### Computed values of effective electron mass and minimum direct gap for crystals that contain indium

For 9 crystals that contain indium, the effective electron mass and minimum direct gap given below were calculated with PBEsol, using CP2K 2026.2. The structures used here had been relaxed previously with a separate method, r2SCAN.

| crystal | structure | electron mass (mₑ) | minimum direct gap (eV) |
|---|---|---|---|
| AlGa4InN6 | P3m1 | 0.15 | 0.82 |
| Rb2InAgCl6 | Fm-3m | 0.26 | 0.78 |
| InNO4 | P3_121 | 0.31 | 1.93 |
| LuYIn2O6 | Imm2 | 0.35 | 2.01 |
| In4Te5S | Cm | 0.10 | 0.48 |
| Sr2TaInO6 | I4/m | 0.55 | 4.11 |
| InSbO4 | P3_121 | 0.33 | 1.84 |
| Al2In3As3P2 | Cm | 0.06 | 0.75 |
| TaInPb2O6 | I4/m | 0.29 | 2.27 |

Where the minimum direct gap is larger, the effective electron mass is mostly larger too. TaInPb2O6 departs from this tendency: its minimum direct gap is larger than that of InSbO4 (2.27 eV against 1.84 eV), yet its effective electron mass is smaller (0.29 mₑ against 0.33 mₑ). Among the crystals, the 5 that contain oxygen average 2.43 eV in minimum direct gap, against 0.71 eV for the remainder. Of the crystals listed, Sr2TaInO6 has the largest minimum direct gap (4.11 eV) and In4Te5S the smallest (0.48 eV).

Such results leave open whether every crystal listed can be synthesized. Several are hypothetical structures.